We calculated the band gap, effective electron mass and formation energy of 8 crystals of space group P4mm that contain phosphorus with r2SCAN, using VASP 6.6.1. The results are shown in the table below. The mean atomic mass is not a result of the calculations. It follows directly from the chemical formula.

```
crystal    mean atomic mass (u)  band gap (eV)  electron mass (mₑ)  formation energy (eV/atom)
BaMg2AsP                  58.37           1.51               0.384                       −1.05
Cs2Mg2SbP                 77.86           1.32               0.381                       −0.73
SrMg2AsP                  48.43           2.01               0.369                       −1.02
Na2Mg2SbP                 41.22           1.33               0.291                       −0.68
K2Mg2SbP                  46.59           1.66               0.249                       −0.74
SrCd2AsP                  83.67           1.07               0.246                       −0.60
Rb2Mg2SbP                 62.05           1.55               0.209                       −0.73
SrZn2AsP                  64.86           0.53               0.207                       −0.70
```

In this table, a larger band gap mostly comes with a lower formation energy. We should read this as a tendency, since not every pair of crystals follows it. We can see an exception when we compare K2Mg2SbP with BaMg2AsP. K2Mg2SbP has the larger band gap (1.66 eV against 1.51 eV), and yet its formation energy of −0.74 eV/atom is higher than the −1.05 eV/atom of BaMg2AsP. Consider the series Na2Mg2SbP 1.33 eV, K2Mg2SbP 1.66 eV, Rb2Mg2SbP 1.55 eV, Cs2Mg2SbP 1.32 eV. Only one element changes here, each time to the next one down the same group. The band gap does not move steadily in one direction along the series.